On the bulk modulus, shear modulus and mean nearest-neighbour distance of crystals that contain phosphorus

The table below lists the bulk modulus, shear modulus and mean nearest-neighbour distance of 10 crystals that contain phosphorus. All values were calculated with SevenNet-0 using SevenNet.

| crystal | structure | bulk modulus (GPa) | shear modulus (GPa) | mean nearest-neighbour distance (Å) |
|---|---|---|---|---|
| Sr5Sb2PO12 | P-1 | 108 | 50.18 | 2.02 |
| HfTiPC | P4/mmm | 193 | 109.48 | 2.42 |
| Ga6SbAsP4 | Cm | 67 | 27.78 | 2.40 |
| Al4Bi2SbP | P3m1 | 47 | 16.13 | 2.61 |
| In4AsP3 | Cm | 54 | 25.85 | 2.58 |
| Al2PBr | Pmn2_1 | 21 | 11.21 | 2.36 |
| GaInP2 | P-4m2 | 66 | 28.07 | 2.45 |
| Ga2In4As5P | C2 | 48 | 20.51 | 2.56 |
| In6SbAs4P | Cm | 41 | 15.40 | 2.65 |
| NbP | I4_1md | 179 | 68.67 | 2.53 |

The shear modulus and the bulk modulus are broadly related in the same sense, a higher shear modulus usually going with a higher bulk modulus. Comparison of GaInP2 with Ga6SbAsP4 shows a departure from this pattern. The shear modulus of GaInP2 is higher (28.07 GPa compared with 27.78 GPa), whereas its bulk modulus is lower (66 GPa compared with 67 GPa). The bulk modulus ranges from 21 GPa for Al2PBr to 193 GPa for HfTiPC.